Calculations with PBE in VASP give the net spin moment per atom, volume per atom and formation energy of the 9 crystals that contain zinc listed below. No calculation enters the mean atomic mass, which is fixed by the formula of each crystal.

| crystal | net moment per atom (μB) | mean atomic mass (u) | volume per atom (Å³) | formation energy (eV/atom) |
|---|---|---|---|---|
| Zn2AlFe20C6 (Fm-3m) | 1.30 | 46 | 10.01 | 0.02 |
| Mn3Zn2Cr3C2 (P-4m2) | 1.10 | 48 | 11.64 | 0.03 |
| ZnFe6HgC2 (Fm-3m) | 0.84 | 63 | 11.25 | 0.11 |
| Zn2FeRu3Si2 (I4mm) | 0.27 | 68 | 12.96 | -0.29 |
| Zn5CuO6 (P-4m2) | 0.08 | 41 | 12.31 | -1.24 |
| Zn4Fe2SiGe (P-3m1) | 0.08 | 59 | 14.69 | 0.16 |
| Zn5CoRh2 (P-1) | 0.00 | 74 | 14.46 | -0.15 |
| Ta3ZnNi2 (Fd-3m) | 0.00 | 121 | 14.89 | -0.11 |
| Zn8Co2Pd3 (I-43m) | 0.00 | 74 | 14.03 | -0.23 |

Crystals with a larger volume per atom mostly have a smaller net spin moment per atom. The tendency does not hold for Zn4Fe2SiGe and Zn8Co2Pd3. The volume per atom of Zn4Fe2SiGe is larger (14.69 Å³ against 14.03 Å³), but its net spin moment per atom is larger (0.08 μB against 0.00 μB). For the net spin moment per atom, the mean is 1.08 μB over the 3 crystals that contain carbon and 0.07 μB over all others.